## Change in volume per atom and distance to the site's neighbours of point defects in crystals that contain cobalt

The values in this table are calculated change in volume per atom and distance to the site's neighbours for 13 point defects in crystals that contain cobalt, obtained with SevenNet-0 as implemented in SevenNet 0.13.0.

| crystal | crystal structure | defect | change in volume (%) | mean distance to neighbours (Å) |
|---|---|---|---|---|
| ZrCoH3 | Cmcm | 12.5% Ni | 0.112 | 1.6580 |
| Co3NiSi8 | I4/mmm | 12.5% Ge | 1.944 | 2.3679 |
| CaCo4O8 | R-3m | Cl-doped, cell of 26 atoms | 4.005 | 2.4084 |
| YCo5 | P6/mmm | 3.33% Cu | 0.074 | 2.4589 |
| CoNi3B2 | Fmm2 | 16.7% Fe | 0.348 | 2.4811 |
| GaFeCo2 | Heusler | Ni-doped, cell of 32 atoms | 0.071 | 2.4888 |
| CoNiSi2Ge2 | R3m | Pd-doped, cell of 24 atoms | 3.107 | 2.5316 |
| Fe2Co3Ni3 | P-4m2 | Pt-doped, cell of 32 atoms | 1.118 | 2.5696 |
| Fe3CoNiPt | P4mm | 8.33% Al | 1.101 | 2.6239 |
| CoCu3 | Cmcm | 8.33% Au | 3.748 | 2.6382 |
| CoNiTe2 | P-3m1 | 5.56% Sb | -0.258 | 2.6412 |
| CoNiPt | P4/nmm | 25% Pd | -0.679 | 2.6536 |
| Co | Fd-3m | Ag-doped, cell of 24 atoms | 3.751 | 2.8364 |

The change in volume per atom is largest for Cl-doped CaCo4O8 (4.005 %) and smallest for CoNiPt with 25% Pd (-0.679 %). No clear connection between the distance to the site's neighbours and the change in volume per atom appears in these data. At nearly equal distance to the site's neighbours, 2.6382 Å for CoCu3 with 8.33% Au and 2.6536 Å for CoNiPt with 25% Pd, the two crystals differ clearly in change in volume per atom, with 3.748 % and -0.679 %.